Computed elastic constant C33, density, elastic constant C13 and volume per atom of crystals that contain lithium

For 11 crystals that contain lithium, the elastic constant C33, density, elastic constant C13 and volume per atom were computed with MACE-MPA-0+D3(BJ) in MACE 0.3.16. The table shows them.

\begin{tabular}{lrrrrr}
\hline
crystal & structure & C33 (GPa) & density (g/cm³) & C13 (GPa) & volume per atom (Å³) \\
\hline
Li2PdH4 & I4/mmm & 82 & 3.29 & 9 & 9.0 \\
Li2TaVO6 & R-3 & 259 & 5.65 & 101 & 10.0 \\
Li2NbVO6 & R-3 & 240 & 4.17 & 98 & 10.1 \\
LiTaO3 & R3c & 252 & 7.41 & 82 & 10.6 \\
Li2NbSbO6 & R-3 & 241 & 5.03 & 94 & 10.7 \\
Li2HfTeO6 & R3 & 240 & 6.42 & 92 & 10.8 \\
Li7Ag2N3 & R-3m & 235 & 3.74 & 18 & 11.3 \\
LiBiO3 & R-3c & 159 & 7.20 & 78 & 12.2 \\
LiYO2 & I4\_1/amd & 61 & 4.29 & 57 & 12.4 \\
KLiTaNbO6 & R3 & 206 & 5.53 & 44 & 12.5 \\
NaLiTaNbSe6 & R3 & 76 & 5.73 & 34 & 22.6 \\
\hline
\end{tabular}

Li2TaVO6 has the highest elastic constant C33 in the table (259 GPa). The lowest elastic constant C33 belongs to LiYO2 (61 GPa). Crystals with a higher elastic constant C33 mostly have a higher elastic constant C13 as well, though not without exceptions.

Not every pair follows the tendency. Li7Ag2N3 has a higher elastic constant C33 than LiYO2 (235 GPa against 61 GPa), yet its elastic constant C13 of 18 GPa is lower than the 57 GPa of LiYO2. The same kind of exception occurs for LiTaO3 and Li2NbVO6. Although LiTaO3 has the higher elastic constant C33 of the two (252 GPa against 240 GPa), its elastic constant C13 is lower: 82 GPa against 98 GPa. Averaged over the 8 crystals that contain oxygen, the elastic constant C33 is 207 GPa, against 131 GPa for the rest.